### Crystals of four elements and their net spin moment per atom, density, mean nearest-neighbour distance and formation energy

The table that follows gathers 7 crystals of four elements together with their net spin moment per atom, density, mean nearest-neighbour distance and formation energy. The values are not measured but calculated, with r2SCAN as implemented in VASP 6.6.1.

\begin{tabular}{lrrrr}
\hline
crystal & net moment per atom (μB) & density (g/cm³) & mean nearest-neighbour distance (Å) & formation energy (eV/atom) \\
\hline
Sr2NiTeO6 (I4/m) & 0.2 & 6.14 & 2.07 & -2.1879 \\
HfTiV2O8 (Cmm2) & 0.2 & 5.90 & 1.89 & -3.1059 \\
FeRuSb2O6 (Cm) & 0.6 & 6.17 & 1.99 & -1.2443 \\
Ba2TaFeO6 (P4/mmm) & 0.5 & 7.48 & 2.15 & -2.9196 \\
YSc2TiO6 (R32) & 0.1 & 4.37 & 2.01 & -3.4666 \\
Li3PdRu3O8 (R-3m) & 0.2 & 6.14 & 2.06 & -1.2894 \\
CsVMo2O8 (P-3m1) & 0.2 & 3.71 & 1.91 & -2.3553 \\
\hline
\end{tabular}

A larger net spin moment per atom goes, in most cases, with a higher density. I note an exception in FeRuSb2O6 and Ba2TaFeO6. Although FeRuSb2O6 has a larger net spin moment per atom (0.6 μB) than Ba2TaFeO6 (0.5 μB), its density of 6.17 g/cm³ is lower than the 7.48 g/cm³ found for Ba2TaFeO6. The density ranges from 3.71 g/cm³ for CsVMo2O8 to 7.48 g/cm³ for Ba2TaFeO6.